### Computed band gap and electron affinity of selected films with (010) faces

Calculated values of band gap and electron affinity for 6 films with (010) faces follow. Method: RPBE. Program: Quantum ESPRESSO 7.5. Before these calculations, each structure was relaxed with PBE.

```
crystal              crystal structure                     film  band gap (eV)  electron affinity (eV)
LiBC5(010)                        Amm2                   11.5 Å           0.32                     4.8
TaNbSe3(010)                    P2_1/m                    5.2 Å           0.41                     4.2
Cs3RbAg2Au6Se6(010)                  –  11 Å, Ag at the surface           1.09                     3.4
Lu2YSc3In3N9(010)                    –   7 Å, Lu at the surface           1.25                     2.6
YScInN3(010)                         –    7 Å, Y at the surface           1.26                     2.5
CsRbAu2Se2(010)                      –  11 Å, Rb at the surface           1.61                     2.3
```

Sorted by the band gap, the crystals fall in exactly the reverse order of that by the electron affinity, without exception. Range of the band gap: from 0.32 eV for LiBC5(010) to 1.61 eV for CsRbAu2Se2(010).